**The volume per atom, minimum optical phonon frequency and minimum direct gap of crystals of four elements**

For 10 crystals of four elements, the volume per atom, minimum optical phonon frequency and minimum direct gap come from calculations with PBE in CP2K 2026.2. The table collects them.

\begin{tabular}{lrrrr}
\hline
crystal & structure & volume per atom (Å³) & min. optical phonon at Γ (cm⁻¹) & minimum direct gap (eV) \\
\hline
YScGaN3 & Imm2 & 12.2 & -230.4 & 1.623 \\
Sr2ZrHfO6 & Fm-3m & 14.4 & -153.9 & 3.459 \\
TiSi2SnO8 & Pmmm & 9.9 & -140.2 & 1.260 \\
Sr6BiPN2 & Fm-3m & 27.8 & -44.3 & 0.322 \\
CsTlBrCl & P4mm & 44.2 & 20.9 & 2.983 \\
RbScCdN2 & P-4m2 & 21.9 & 42.6 & 1.328 \\
Al4BiSbP2 & Pmm2 & 25.8 & 51.7 & 0.274 \\
PbBiSbO6 & P312 & 16.3 & 68.7 & 1.108 \\
TiZn2GeO6 & R3 & 10.3 & 99.5 & 2.775 \\
YNbGe2O8 & I-4 & 11.0 & 126.7 & 2.797 \\
\hline
\end{tabular}

The minimum optical phonon frequency is highest for YNbGe2O8 (126.7 cm⁻¹) and lowest for YScGaN3 (-230.4 cm⁻¹). Here the minimum optical phonon frequency and the minimum direct gap seem unrelated. Neither tracks the other in a clear way. Negative entries in the phonon table mark imaginary frequencies. Where one appears, the structure is not stable in this form. Some of these crystals exist only on paper. The calculations do not show whether all of them can be made.